## Computed net spin moments per atom for crystals of space group C2/m that contain oxygen

For 11 crystals of space group C2/m that contain oxygen, the table gives the net spin moments per atom as PBEsol calculations in SIESTA 5.4.2 yield them. The calculations play no part in the mean atomic mass, which the formula already gives.

```
crystal     mean atomic mass (u)  net moment per atom (μB)
FeNiO2                        37                     0.000
Ti3WO8                        38                     0.058
Ti3VO8                        27                     0.082
Mg2CuHg3O6                    67                     0.083
Hf3VO8                        60                     0.083
TiNb2VO8                      34                     0.197
CrCoPt2O4                     71                     0.370
Na2CoSnO4                     36                     0.375
Na2CoSiO4                     25                     0.375
FeRuBi2O6                     67                     0.456
V2MnO6                        28                     0.556
```

Knowing the net spin moment per atom of a crystal here tells little about its mean atomic mass.